**Values of lattice parameter c and minimum optical phonon frequency for crystals of the WC type**

Here 6 crystals of the WC type are listed with lattice parameter c and minimum optical phonon frequency. These values were calculated in CP2K 2026.2 with LDA.

| crystal | c (Å) | min. optical phonon at Γ (cm⁻¹) |
|---|---|---|
| MoC | 2.7971 | 561.2 |
| MoN | 2.8164 | 520.0 |
| MoP | 3.1581 | 417.3 |
| MoSb | 3.5494 | 243.4 |
| MnCo | 3.8680 | 230.3 |
| MnFe | 3.8571 | 220.3 |

At 561.2 cm⁻¹, MoC has the highest minimum optical phonon frequency in the table. At the other end stands MnFe, with 220.3 cm⁻¹. Crystals with a higher minimum optical phonon frequency mostly have a smaller lattice parameter c. The rule has exceptions. Compare MnCo with MnFe. The minimum optical phonon frequency of MnCo is higher: 230.3 cm⁻¹ against 220.3 cm⁻¹. The lattice parameter c of MnCo is larger: 3.8680 Å against 3.8571 Å.